For this exercise I calculated the density, formation energy and mean nearest-neighbour distance of 16 crystals that contain boron with rev-vdW-DF2, running VASP, and collected the results in the table below. The mean atomic mass column is taken from the formula, not from the calculations.

| crystal | structure | density (g/cm³) | formation energy (eV/atom) | mean atomic mass (u) | mean nearest-neighbour distance (Å) |
|---|---|---|---|---|---|
| ScB7N8 | Cmm2 | 2.69 | −1.0236 | 15 | 1.487 |
| ScB3N4 | P-6m2 | 2.56 | 0.1112 | 17 | 1.657 |
| AlGaBP3 | Cm | 3.28 | −0.1314 | 33 | 2.142 |
| Ga3B2SbN6 | P3m1 | 5.17 | 0.1509 | 36 | 1.842 |
| B3Sb2N5 | Fmm2 | 4.68 | −0.0284 | 35 | 1.585 |
| Al3B5N8 | P-6m2 | 2.27 | −0.5598 | 15 | 1.614 |
| AlInB2N4 | P3m1 | 4.94 | −0.0508 | 27 | 1.740 |
| B6PN5 | P-6m2 | 2.24 | −0.5738 | 14 | 1.535 |
| AlIn3B2N6 | Cm | 5.41 | −0.2420 | 40 | 1.753 |
| GaB3Sb2N2 | R3m | 5.58 | 0.2912 | 47 | 1.821 |
| B2SbN3 | Cmcm | 4.58 | −0.2202 | 31 | 1.554 |
| InBN2 | C2/m | 5.70 | −0.0835 | 38 | 1.626 |
| BN | WC type | 3.49 | 1.1677 | 12 | 1.812 |
| ScB5P6 | Amm2 | 2.43 | 0.1620 | 24 | 1.908 |
| Ga3InB2N6 | P3m1 | 5.33 | 0.1759 | 36 | 1.857 |
| FeBN2 | P-3m1 | 4.04 | −0.4670 | 24 | 1.619 |

The highest formation energy in the table belongs to BN (1.1677 eV/atom), the lowest to ScB7N8 (−1.0236 eV/atom). As a rule, where the formation energy is higher, the mean nearest-neighbour distance is larger too. There are exceptions, such as B3Sb2N5 and AlIn3B2N6: B3Sb2N5 has the higher formation energy (−0.0284 eV/atom against −0.2420 eV/atom), yet its mean nearest-neighbour distance is smaller (1.585 Å against 1.753 Å). Calculations of this kind do not tell us whether all of these crystals can be made, and some of them exist only on paper.